Here we look at 17 crystals that contain barium. Their minimum optical phonon frequency, elastic constant C44 and volume per atom were calculated with MACE-MPA-0 in MACE and are given in the table. Note for the mean atomic mass: it comes from the formula alone, not from the calculations.

<table>
<tr><th>crystal</th><th>structure</th><th>min. optical phonon at Γ (cm⁻¹)</th><th>mean atomic mass (u)</th><th>C44 (GPa)</th><th>volume per atom (Å³)</th></tr>
<tr><td>Ba4TeSe3</td><td>Pm-3m</td><td>45.40</td><td>114.23</td><td>15.9</td><td>38.96</td></tr>
<tr><td>BaZrO2</td><td>R3m</td><td>65.65</td><td>65.14</td><td>9.4</td><td>19.87</td></tr>
<tr><td>Ba2ZnHgO4</td><td>P4/mmm</td><td>45.48</td><td>75.58</td><td>14.5</td><td>19.40</td></tr>
<tr><td>Ba3Sc2O6</td><td>I4/mmm</td><td>64.09</td><td>54.35</td><td>39.9</td><td>17.31</td></tr>
<tr><td>BaGeSO2</td><td>P4/mmm</td><td>-295.84</td><td>54.80</td><td>44.4</td><td>16.91</td></tr>
<tr><td>Ba3Ta2PbO9</td><td>P-3m1</td><td>-101.08</td><td>75.01</td><td>42.4</td><td>16.47</td></tr>
<tr><td>Ba2CaWO6</td><td>Fm-3m</td><td>-90.01</td><td>59.46</td><td>53.1</td><td>15.47</td></tr>
<tr><td>Ba3ZrNb2O9</td><td>P4/mmm</td><td>60.10</td><td>55.53</td><td>61.9</td><td>14.69</td></tr>
<tr><td>BaCaC2O6</td><td>R-3m</td><td>-100.10</td><td>29.74</td><td>10.6</td><td>14.67</td></tr>
<tr><td>Ba3ZrRu2O9</td><td>P-3m1</td><td>94.15</td><td>56.62</td><td>67.2</td><td>14.01</td></tr>
<tr><td>Ba2NbFeO6</td><td>P4/mmm</td><td>-112.92</td><td>51.94</td><td>82.1</td><td>13.98</td></tr>
<tr><td>KBa2Ta3O9</td><td>P-3m1</td><td>93.40</td><td>66.71</td><td>97.5</td><td>13.80</td></tr>
<tr><td>Ba3HfTi2O9</td><td>P-3m1</td><td>-152.41</td><td>55.35</td><td>94.7</td><td>13.67</td></tr>
<tr><td>Ba2SrRu3O9</td><td>P4/mmm</td><td>67.73</td><td>53.97</td><td>69.6</td><td>13.14</td></tr>
<tr><td>Ba2MnCoO6</td><td>P4/mmm</td><td>-137.23</td><td>48.45</td><td>72.7</td><td>13.12</td></tr>
<tr><td>BaSrTi2O6</td><td>Fm-3m</td><td>-179.98</td><td>41.67</td><td>117.3</td><td>12.70</td></tr>
<tr><td>BaAl2SnO6</td><td>P4/mmm</td><td>-165.75</td><td>40.60</td><td>28.6</td><td>11.34</td></tr>
</table>

As a rule of thumb for this table, the volume per atom is smaller in crystals whose elastic constant C44 is higher. Ba3ZrRu2O9 and BaAl2SnO6 go against this. Although Ba3ZrRu2O9 has the higher elastic constant C44 of the two, 67.2 GPa against 28.6 GPa, its volume per atom is larger, 14.01 Å³ against 11.34 Å³. BaSrTi2O6 has the highest elastic constant C44 here, 117.3 GPa, while BaZrO2 has the lowest elastic constant C44, 9.4 GPa. When a phonon frequency in this table has a minus sign, it is an imaginary frequency. That is a sign that the structure, as given, is not stable. A calculation of this type does not establish that a crystal can be made, and some of the crystals considered here exist only on paper.